The table below lists the degree of spin polarisation near the Fermi level, net spin moment per atom and density of states near the Fermi level of 14 crystals that contain cobalt, calculated with r2SCAN+rVV10 in the unnamed plane-wave code. All calculations were performed on structures that had been relaxed beforehand with PBEsol. The mean atomic mass requires no calculation of the crystal, as it is fixed by the chemical formula.

| crystal | structure | mean atomic mass (u) | degree of spin polarisation (%) | net moment per atom (μB) | DOS within 0.2 eV of the Fermi level (states/eV per atom) |
|---|---|---|---|---|---|
| BaCo2As2 | I4/mmm | 81.0 | 33.01 | 0.15 | 0.75 |
| Co4Si3Ge | Pm | 49.1 | 1.36 | 0.23 | 0.26 |
| CoAgMo6 | Pm-3 | 92.8 | 14.50 | 0.30 | 0.80 |
| AlCoCu2 | R-3m | 53.3 | 36.26 | 0.45 | 0.48 |
| AlCoAg2 | R-3m | 75.4 | 43.84 | 0.46 | 0.49 |
| La2Co3 | Cmce | 90.9 | 27.97 | 0.49 | 0.88 |
| Co3Au3Sn2 | R-3m | 125.6 | 48.02 | 0.56 | 0.52 |
| Co3Cu3Sn2 | R3m | 75.6 | 45.56 | 0.57 | 0.52 |
| AlCoNi2 | R-3m | 50.8 | 57.89 | 0.66 | 0.81 |
| CoNiRu | P2_1/m | 72.9 | 12.12 | 0.90 | 1.04 |
| Co2Ni2PdPt | P3m1 | 89.5 | 71.14 | 0.99 | 1.01 |
| Co2Ni2Cu | R-3m | 59.8 | 70.11 | 1.01 | 0.90 |
| MnCo2Si | Heusler | 50.2 | 99.50 | 1.25 | 0.28 |
| Co6Cu | R-3m | 59.6 | 61.24 | 1.54 | 0.65 |

At the two ends of the range in degree of spin polarisation near the Fermi level are Co4Si3Ge, with 1.36 %, and MnCo2Si, with 99.50 %. A larger net spin moment per atom mostly goes together with a higher degree of spin polarisation near the Fermi level in this table. One departure from the trend concerns CoNiRu and AlCoAg2. With a net spin moment per atom of 0.90 μB, CoNiRu lies above AlCoAg2 at 0.46 μB, but its degree of spin polarisation near the Fermi level, 12.12 %, is lower than that of AlCoAg2, 43.84 %.